The following table holds calculated values. It gives the minimum optical phonon frequency, maximum zone-centre phonon frequency without LO shift and mean nearest-neighbour distance for 18 crystals that contain aluminium. The calculations used PBEsol in VASP 6.6.1.

| crystal | structure | min. optical phonon at Γ (cm⁻¹) | max. phonon at Γ, no LO shift (cm⁻¹) | mean nearest-neighbour distance (Å) |
|---|---|---|---|---|
| MgSc2Al | Heusler | 212.0 | 284.41 | 2.9762 |
| BaMgAl3 | I-4m2 | 107.5 | 323.06 | 2.8757 |
| Al5Cu | Cmmm | 93.0 | 329.35 | 2.7397 |
| ZrAl2Ru | F-43m | 161.1 | 342.46 | 2.7310 |
| AlGaRu2 | Heusler | 174.1 | 324.23 | 2.5832 |
| Al2Cu | I4_1/amd | 19.0 | 324.04 | 2.5761 |
| AlFeRe2 | Pmmm | 66.5 | 372.95 | 2.5093 |
| AlCoCuRh | F-43m | 187.9 | 324.23 | 2.5034 |
| Al4CoIr | P4/mmm | 128.0 | 418.99 | 2.4710 |
| AlHgAsSe | R3m | 33.1 | 342.79 | 2.4638 |
| Al2GaSbP2 | I-4m2 | 70.5 | 411.89 | 2.4332 |
| Al6As5P | Cm | 72.9 | 404.57 | 2.4224 |
| Al3CoCu | P3m1 | 179.8 | 383.00 | 2.4101 |
| Al2Se3 | R3 | 50.2 | 455.17 | 2.3549 |
| MgAlHC | P4/mmm | 193.1 | 898.73 | 2.1368 |
| YAl3N4 | R-3m | 115.4 | 741.63 | 2.1086 |
| AlB3As2P2 | Cm | 54.9 | 726.24 | 2.0543 |
| LuAlIn2O6 | R3 | 132.9 | 630.39 | 2.0002 |

As a rule, a larger mean nearest-neighbour distance goes with a lower maximum zone-centre phonon frequency without LO shift in this table. Al5Cu and Al2Cu go against this tendency. The mean nearest-neighbour distance of Al5Cu is larger, at 2.7397 Å against 2.5761 Å. Yet its maximum zone-centre phonon frequency without LO shift is higher, at 329.35 cm⁻¹ against 324.04 cm⁻¹. The largest mean nearest-neighbour distance belongs to MgSc2Al. The smallest mean nearest-neighbour distance belongs to LuAlIn2O6.